These are my LDA results from CP2K for 10 crystals of space group R-3m, listing the formation energy and transverse speed of sound of each.

| crystal | formation energy (eV/atom) | transverse speed of sound (km/s) |
|---|---|---|
| YAlN2 | −1.6795 | 4.4 |
| NiO | −0.7949 | 3.2 |
| Ge2SeS | −0.2743 | 3.2 |
| ZnGeSe2 | −0.3106 | 2.4 |
| Cs2CdS2O6 | −1.7600 | 2.2 |
| Pb2SeS | −0.5618 | 2.1 |
| ZnGeTe2 | −0.1152 | 2.1 |
| In2SbP | −0.0230 | 2.0 |
| SnSb2Te2Se2 | −0.1213 | 1.8 |
| AlCd | 0.1154 | 1.6 |

Of all the entries, AlCd comes out with the highest formation energy (0.1154 eV/atom), while the lowest formation energy belongs to Cs2CdS2O6 (−1.7600 eV/atom). I see a tendency for a higher formation energy to come with a lower transverse speed of sound, with a few entries that don't follow it. One case that doesn't fit is Ge2SeS compared with Cs2CdS2O6. The formation energy of Ge2SeS is −0.2743 eV/atom and that of Cs2CdS2O6 is −1.7600 eV/atom, but the transverse speed of sound of Ge2SeS (3.2 km/s) is higher than the 2.2 km/s of Cs2CdS2O6.